For 7 crystals of space group I4_1/amd that contain arsenic, volume per atom, maximum atomic spin moment and formation energy were calculated with PBE in VASP and are given in the table.

| crystal | volume per atom (Å³) | max. spin moment of an atom (μB) | formation energy (eV/atom) |
|---|---|---|---|
| TaCo2As | 13.5 | 1.36 | -0.216 |
| LuNiCuAs | 16.0 | 0.00 | -0.584 |
| MnCu2As | 13.8 | 3.38 | -0.060 |
| CrCuPdAs | 14.6 | 2.84 | -0.117 |
| TiMn2As | 13.3 | 0.01 | -0.497 |
| ZrCoCuAs | 14.9 | 1.22 | -0.479 |
| TiMnCuAs | 14.3 | 2.90 | -0.375 |

On the whole, a higher formation energy went with a larger maximum atomic spin moment in this table. The comparison of TaCo2As with TiMnCuAs ran the other way. With -0.216 eV/atom against -0.375 eV/atom, TaCo2As had the higher formation energy, yet its maximum atomic spin moment of 1.36 μB was smaller than the 2.90 μB of TiMnCuAs. Of the crystals listed, MnCu2As had the highest formation energy, -0.060 eV/atom, and LuNiCuAs the lowest formation energy, -0.584 eV/atom.

Measured volumes are usually slightly smaller than those from PBE, so the calculated densities are slightly too low.